# Potassium vacancies: computed outward shift of the neighbours and defect formation energy

Below you find the outward shift of the neighbours and defect formation energy for 9 potassium vacancies. The numbers are calculated values. We used PBE in Quantum ESPRESSO 7.5.

```
crystal,crystal structure,defect,mean outward shift of neighbours (Å),defect formation energy (eV)
CsK3Cl4,Pm-3m,"K vacancy, cell of 31 atoms",0.220,4.83
K3BrCl2,P-6m2,"K vacancy (next to 6 Cl), cell of 23 atoms",0.190,4.62
KAuF4,I4/mcm,"K vacancy, cell of 23 atoms",0.113,6.39
K2MgZnF6,Fm-3m,"K vacancy, cell of 29 atoms",0.062,6.25
KTaO3,P4/mmm,"K vacancy, −1% biaxial strain in the (001) plane, cell of 29 atoms",0.024,4.11
KNbO3,Amm2,"K vacancy, cell of 29 atoms",0.024,4.31
K2TaNbO6,P4/mmm,"K vacancy, cell of 29 atoms",0.024,4.17
K3Mn2Cl7,I4/mmm,"K vacancy (12-fold site), cell of 23 atoms",0.015,3.31
KPb2,cubic Laves,"K vacancy, cell of 23 atoms",-0.037,1.47
```

The largest outward shift of the neighbours belongs to the K vacancy in CsK3Cl4 (0.220 Å). The smallest outward shift of the neighbours belongs to the K vacancy in KPb2 (-0.037 Å). Compare the defect formation energy with the outward shift of the neighbours. On the whole, a higher defect formation energy comes with a larger outward shift of the neighbours. The K vacancy in KAuF4 and the K vacancy in CsK3Cl4 break the pattern. The K vacancy in KAuF4 has the higher defect formation energy, at 6.39 eV against 4.83 eV. Its outward shift of the neighbours, 0.113 Å, is smaller than the 0.220 Å of the K vacancy in CsK3Cl4. Compare the K vacancy in K2MgZnF6 with the K vacancy in K3BrCl2 as well. For the K vacancy in K2MgZnF6, the defect formation energy is higher: 6.25 eV against 4.62 eV. The outward shift of the neighbours of the K vacancy in K2MgZnF6 is smaller all the same, with 0.062 Å against 0.190 Å. The defects are neutral. Their energies are for atoms exchanged with the pure elements.